## Table: Debye temperature, Young's modulus and elastic constant C33 for crystals of space group P-6m2

Below are 10 crystals of space group P-6m2 with their Debye temperature, Young's modulus and elastic constant C33, as calculated in the unnamed code with PBE. The mean atomic mass is simply derived from the formula, so it does not depend on the calculations. These results don't settle whether each crystal can be made. Some of them have only ever existed on paper.

```
crystal    elastic Debye temperature (K)  mean atomic mass (u)  Young's modulus (GPa)  C33 (GPa)
Y2ScAlO6                           576.4                    35                 191.26     238.96
Al2InCuO4                          576.6                    37                 211.54     449.80
ScGaIn2O6                          477.0                    44                 169.98     243.27
SiGe                               445.5                    50                 131.96     177.32
Nb3CN2                             709.3                    53                 453.51     759.77
Mg2TeSe                            264.8                    64                  60.85     109.86
HfMoN2                             487.4                    76                 318.51     446.47
InCu2Sb                            246.4                    91                  81.24     138.49
La3ScGe3                           236.4                    97                  68.84      62.69
RhRu3                              510.1                   102                 421.15     582.43
```

Of all crystals in the table, Nb3CN2 has the highest Debye temperature (709.3 K) and La3ScGe3 the lowest Debye temperature (236.4 K). There is a rough trend that the elastic constant C33 is higher where the Debye temperature is higher. The trend breaks for Y2ScAlO6 and HfMoN2. Y2ScAlO6 has a Debye temperature of 576.4 K and HfMoN2 one of 487.4 K, yet the elastic constant C33 is 238.96 GPa for Y2ScAlO6 and 446.47 GPa for HfMoN2, so lower for Y2ScAlO6.